**Density of states near the Fermi level, surface energy and work function of films that contain titanium**

The density of states near the Fermi level, surface energy and work function given below for 10 films that contain titanium were obtained from r2SCAN calculations performed with the unnamed code.

```
crystal,crystal structure,film,DOS within 0.2 eV of the Fermi level (states/eV per atom),surface energy (J/m²),work function (eV)
ZrTi7N4(010),Amm2,10.5 Å,0.7,2.4,3.61
Ti2CoNi2Si4(11-20),P3m1,7.7 Å,0.6,2.2,4.41
Ti2AlGa(110),Pmmm,6.9 Å,1.0,1.8,4.37
TiH2(110),fluorite,14.1 Å,0.5,1.7,3.10
Ti2SiGe(010),C2/m,5.4 Å,0.8,1.7,4.12
TiAl2(010),Cmmm,12.2 Å,0.4,1.7,4.33
TiVC2(110),P4/mmm,4.2 Å,0.4,1.7,3.72
TiSiGe(110),F222,6.3 Å,0.4,1.6,4.73
MgTi(110),CsCl type,7.1 Å,1.6,1.6,4.22
ZrTiSi2Ge2(100),C2,8.7 Å,0.4,1.5,4.04
```

The work function ranges from 3.10 eV for TiH2(110) to 4.73 eV for TiSiGe(110). The work function and the surface energy do not appear to be correlated in any obvious way for these crystals. Averaged over the 4 crystals that contain silicon, the work function is 4.33 eV. For the other crystals the average is 3.89 eV.